## Distance to the site's neighbours and change in volume per atom in a set of silicon-doped crystals

The table gives the distance to the site's neighbours and change in volume per atom of 6 silicon-doped crystals, all of which I computed at the GFN1-xTB level using tblite.

```
crystal    crystal structure                                                                defect  mean distance to neighbours (Å)  change in volume (%)
Sn                   diamond                                            Si-doped, cell of 32 atoms                           2.6242                  -1.5
Ge2Sn                   P3m1                                            Si-doped, cell of 24 atoms                           2.6024                  -0.2
Ge                  P6_3/mmc                                            Si-doped, cell of 36 atoms                           2.4844                  -0.3
Ge3Sn                    R3m  Si-doped, +0.5% biaxial strain in the (0001) plane, cell of 28 atoms                           2.4766                  -0.2
Ti8C5                   R-3m                                            Si-doped, cell of 26 atoms                           2.4413                   3.7
Al2Ga3As5               Imm2                                            Si-doped, cell of 30 atoms                           2.3665                   0.8
```

The change in volume per atom ranges from -1.5 % for Si-doped Sn to 3.7 % for Si-doped Ti8C5. Across the table, the change in volume per atom and the distance to the site's neighbours broadly move in opposite directions. An exception is found for Si-doped Ge2Sn and Si-doped Ge: the change in volume per atom of Si-doped Ge2Sn is larger (-0.2 % against -0.3 %), yet its distance to the site's neighbours is larger (2.6024 Å against 2.4844 Å). The mean change in volume per atom is -0.6 % for the 3 crystals that contain tin and 1.4 % for those that do not.